### Calculated formation energy, minimum direct gap and mean nearest-neighbour distance of crystals of space group P1

The table lists the formation energy, minimum direct gap and mean nearest-neighbour distance of 20 crystals of space group P1, calculated with PBEsol in VASP 6.6.1.

| crystal | formation energy (eV/atom) | minimum direct gap (eV) | mean nearest-neighbour distance (Å) |
|---|---|---|---|
| YSc2AlN4 | −1.7068 | 0.47 | 2.12 |
| Cu4SiGeS6 | −0.4317 | 0.49 | 2.20 |
| Zr3HfSe8 | −1.2622 | 0.60 | 2.65 |
| La3Y3TaNbSe14 | −1.4809 | 0.69 | 2.67 |
| Ag4SiGeS6 | −0.3042 | 0.70 | 2.26 |
| La3Y3TaNbS14 | −1.7446 | 1.00 | 2.53 |
| Mg3ZnSi4As8 | −0.2447 | 1.05 | 2.40 |
| Cd4Si2GeSnN8 | −0.3159 | 1.13 | 1.91 |
| Ge2SnS2O4 | −1.1505 | 1.72 | 1.88 |
| K2Li8NbVO10 | −2.2381 | 2.22 | 1.95 |
| TiSi2GeN4O2 | −1.4976 | 2.80 | 1.72 |
| Mg4ZrSi2SnN8 | −1.0948 | 2.83 | 1.87 |
| Mg4Zr2SiGeN8 | −1.1000 | 2.87 | 1.93 |
| ScInSiSnO7 | −2.4033 | 2.89 | 1.83 |
| Ta3NbO10 | −2.8735 | 3.09 | 1.89 |
| Cs4H4Se3SO16 | −1.3234 | 3.72 | 1.62 |
| Li4H4SeSO10 | −1.5706 | 4.29 | 1.47 |
| Si11GeN16 | −1.1722 | 4.36 | 1.74 |
| Al3GaB2N6 | −1.1761 | 4.42 | 1.70 |
| HfSiCO6 | −2.4518 | 4.66 | 1.52 |

As a tendency, crystals with a larger mean nearest-neighbour distance showed a smaller minimum direct gap. One exception was La3Y3TaNbS14: its mean nearest-neighbour distance was larger than that of YSc2AlN4 (2.53 Å against 2.12 Å), yet its minimum direct gap was larger (1.00 eV against 0.47 eV). With almost equal mean nearest-neighbour distance (1.91 Å for Cd4Si2GeSnN8, 1.93 Å for Mg4Zr2SiGeN8), the two differed clearly in minimum direct gap, at 1.13 eV and 2.87 eV.